For 8 point defects in crystals that contain niobium, outward shift of the neighbours, maximum atomic spin moment and maximum shift of a host atom were calculated with PBEsol using VASP 6.6.1. The results are given below.

| crystal | crystal structure | defect | mean outward shift of neighbours (Å) | max. spin moment of an atom (μB) | max. shift of a host atom (Å) |
|---|---|---|---|---|---|
| NbV2WO8 | Cmm2 | W-on-V antisite (site 1 of 2), cell of 24 atoms | 0.015 | 1.50 | 0.1 |
| Y2TaNbO8 | C2 | Nb-on-Y antisite (site 2 of 2), cell of 24 atoms | -0.099 | 1.03 | 0.1 |
| TaNbMn4 | F-43m | Nb vacancy, cell of 23 atoms | -0.054 | 0.00 | 0.1 |
| Li2TaNbO6 | R-3 | Nb vacancy, cell of 39 atoms | 0.059 | 0.54 | 0.2 |
| NbVC2 | P-6m2 | Nb vacancy, cell of 35 atoms | 0.129 | 0.01 | 0.3 |
| YNbGe2O8 | I-4 | Ge vacancy (site 2 of 2), cell of 23 atoms | 0.245 | 0.56 | 0.3 |
| NaLiNb2O6 | R3 | Li-on-Nb antisite (site 1 of 2), cell of 40 atoms | 0.099 | 0.65 | 0.4 |
| Li2NbBiO6 | R3 | Li-on-Nb antisite, cell of 40 atoms | -0.028 | 0.57 | 0.5 |

Maximum atomic spin moment and outward shift of the neighbours show no consistent connection in these data.